The maximum atomic spin moments shown for the following 16 crystals that contain oxygen were obtained by calculation, with PBE as the method and FLEUR MaX-R8.1 as the code. All geometries had been relaxed with PBEsol prior to the calculations reported here. The mean atomic mass in the table follows from the chemical formula alone.

```
crystal             max. spin moment of an atom (μB)  mean atomic mass (u)
YTiAl2O6 (I-42m)                                 0.8                    29
MnSnO3 (R-3)                                     4.3                    44
Nd2TeO2 (P-3m1)                                  3.0                    90
NiO (P6_3/mmc)                                   1.0                    37
MnSnO3 (R3c)                                     4.3                    44
TiNiO3 (R-3)                                     1.5                    31
MnO (rock salt)                                  4.1                    35
NaMo2O4 (I4_1/amd)                               1.2                    40
KGdSn2O6 (P4/mmm)                                6.9                    53
MgMnO3 (I4/mcm)                                  2.3                    25
GdOF (R-3m)                                      6.9                    64
Gd2SeO2 (P-3m1)                                  6.9                    85
Gd2O3 (P-4m2)                                    6.9                    72
ZrV3O8 (C2/m)                                    0.9                    31
Sr2TiMnO6 (Fm-3m)                                2.5                    37
Na2NiO2 (P-3m1)                                  1.0                    27
```

Taking only the 4 crystals that contain gadolinium, the maximum atomic spin moment averages 6.9 μB. The remaining crystals average 2.2 μB. As a rule, the maximum atomic spin moment is larger where the mean atomic mass is higher, though the trend is not strict. The trend does not hold for Nd2TeO2 and KGdSn2O6. Although Nd2TeO2 has a higher mean atomic mass (90 u versus 53 u), its maximum atomic spin moment is smaller, at 3.0 μB compared with 6.9 μB.